Here I have collected elastic constant C44, shear modulus, bulk modulus and volume per atom for 17 crystals with the cubic perovskite structure. All values were calculated with PBEsol, using VASP.

```
crystal  C44 (GPa)  shear modulus (GPa)  bulk modulus (GPa)  volume per atom (Å³)
RbAsO3      131.40               115.35                 119                 11.66
SrFeO3      109.76               102.21                 171                 10.93
BaWO3        77.30                99.42                 209                 13.03
CaZrO3       62.80                87.43                 167                 13.79
AlGaO3       65.93                72.26                 184                  9.61
BaPbO3       55.68                66.17                 112                 15.82
MoPbO3       34.45                55.89                 208                 12.56
CaWO3        15.65                49.91                 215                 12.19
MgTaO3       12.85                45.73                 208                 12.49
NaMgF3       36.97                45.55                  76                 11.85
MgAgF3       32.46                40.07                  90                 11.93
LaAlSe3      36.10                37.07                  74                 23.24
RbCdF3       16.43                24.74                  65                 17.29
KCdF3        13.32                22.27                  63                 17.00
NaCdF3        8.70                18.58                  64                 16.66
CsSrBr3       4.46                 8.70                  19                 41.14
KPbBr3        2.82                 7.69                  22                 40.30
```

- Of all entries, CaWO3 shows the highest bulk modulus (215 GPa) and CsSrBr3 the lowest (19 GPa).
- Broadly, a higher shear modulus comes with a higher bulk modulus in this table, although the pattern is not strict.
- For RbAsO3 and CaWO3 the order is different: RbAsO3 has the higher shear modulus (115.35 GPa versus 49.91 GPa), while its bulk modulus (119 GPa) is lower than that of CaWO3 (215 GPa).
- Comparing CaZrO3 with MgTaO3 gives one more exception. The bulk modulus of CaZrO3 is lower than that of MgTaO3 (167 GPa and 208 GPa), even though CaZrO3 has the higher shear modulus (87.43 GPa and 45.73 GPa).
- For the 9 entries that contain oxygen, the mean bulk modulus is 177 GPa. The remaining entries give 59 GPa.
- For NaCdF3 64 GPa, KCdF3 63 GPa, RbCdF3 65 GPa, only one element changes, moving down a group, but the bulk modulus does not follow a single direction.